## Calculated band gap, density of states near the Fermi level and Debye temperature of crystals that contain aluminium

Below, 15 crystals that contain aluminium are listed together with their band gap, density of states near the Fermi level and Debye temperature, which were obtained from PBEsol calculations in GPAW 26.7.0.

| crystal | band gap (eV) | DOS within 0.2 eV of the Fermi level (states/eV per atom) | elastic Debye temperature (K) |
|---|---|---|---|
| AlFe2Mo (Heusler) | 0.0 | 0.893 | 436.49 |
| CrAlMo (I4mm) | 0.0 | 0.891 | 510.72 |
| TiAlNi2 (Heusler) | 0.0 | 0.852 | 481.05 |
| AlPd3 (Cu3Au type) | 0.0 | 0.803 | 348.54 |
| LaAlGa (P-6m2) | 0.0 | 0.636 | 345.27 |
| ZrAlC2 (R-3m) | 0.0 | 0.578 | 604.93 |
| Al2Ru (antifluorite) | 0.0 | 0.412 | 373.95 |
| Al2Cd (Immm) | 0.0 | 0.407 | 221.35 |
| Al2NiRu (Heusler) | 0.0 | 0.400 | 513.19 |
| AlNi (R-3m) | 0.0 | 0.393 | 493.67 |
| LiAl2Rh (Heusler) | 0.0 | 0.373 | 492.49 |
| Li2AlPt (F-43m) | 0.0 | 0.342 | 329.39 |
| Li2AlAg (F-43m) | 0.0 | 0.321 | 367.57 |
| Al3Cu (P4/mmm) | 0.0 | 0.294 | 477.34 |
| Sc3AlC (Pm-3m) | 0.0 | 0.224 | 656.13 |

In this set, the Debye temperature and the density of states near the Fermi level appear to be unrelated. The Debye temperature is nearly the same for TiAlNi2 (481.05 K) and Al3Cu (477.34 K), but the density of states near the Fermi level differs clearly: 0.852 states/eV per atom against 0.294 states/eV per atom. The Debye temperature ranges from 221.35 K for Al2Cd to 656.13 K for Sc3AlC.